For 7 films with (001) faces, electron affinity, minimum direct gap and ionisation energy were calculated with PBE, using Quantum ESPRESSO 7.5. Structures had been relaxed with PBEsol before these calculations.

```
crystal       crystal structure              film  electron affinity (eV)  minimum direct gap (eV)  ionisation energy (eV)
TaNO(001)                P2_1/c             5.1 Å                   4.868                     2.00                   6.864
Ge(001)                 diamond  10.0 Å, H-capped                   3.623                     1.09                   4.715
Ta2ZnO6(001)                 C2             5.8 Å                   2.111                     3.92                   5.924
NaCl(001)             rock salt            11.2 Å                   1.618                     5.10                   6.716
MgO(001)              rock salt            16.8 Å                   1.492                     3.74                   5.227
LiCl(001)             rock salt            12.8 Å                   1.123                     5.96                   7.053
CsCl(001)             rock salt            10.4 Å                   1.079                     4.75                   5.810
```

A smaller minimum direct gap is mostly found in crystals whose electron affinity is larger. Compare TaNO(001) and Ge(001): the electron affinity is larger for TaNO(001) (4.868 eV, against 3.623 eV), but the minimum direct gap is larger (2.00 eV, against 1.09 eV). Minimum direct gap ranges from 1.09 eV for Ge(001) to 5.96 eV for LiCl(001). Averaged over the 3 crystals that contain chlorine, the minimum direct gap is 5.27 eV. The remaining crystals average 2.69 eV.